# Table of maximum atomic spin moment and Fermi velocity: crystals that contain manganese

The maximum atomic spin moment and Fermi velocity of 7 crystals that contain manganese were computed with Quantum ESPRESSO 7.5, using PBE+D2, and are shown in the following table. Before these calculations, all structures were relaxed with PBE. Mind that the mean atomic mass is not calculated here. It is fixed by the chemical formula.

| crystal | structure | max. spin moment of an atom (μB) | mean Fermi velocity (×10⁵ m/s) | mean atomic mass (u) |
|---|---|---|---|---|
| MnPd2Sb | Heusler | 4.0 | 5.7 | 97.4 |
| Mn2TeSe | R3m | 4.3 | 1.7 | 79.1 |
| MnCo2Sb | Heusler | 3.4 | 5.4 | 73.6 |
| MnNi2Sb | Heusler | 3.6 | 4.3 | 73.5 |
| MnCoNiPd | Pmmm | 3.4 | 2.9 | 69.7 |
| Ti2MnFe | P4/mmm | 0.8 | 3.9 | 51.6 |
| MnSi | zinc blende | 2.7 | 4.8 | 41.5 |

Of the crystals in the table, Mn2TeSe has the largest maximum atomic spin moment (4.3 μB) and Ti2MnFe the smallest (0.8 μB). There is a tendency for the mean atomic mass to be higher when the maximum atomic spin moment is larger. The tendency does not hold for Mn2TeSe and MnPd2Sb. With 4.3 μB against 4.0 μB, Mn2TeSe has the larger maximum atomic spin moment, but with 79.1 u against 97.4 u, its mean atomic mass is lower.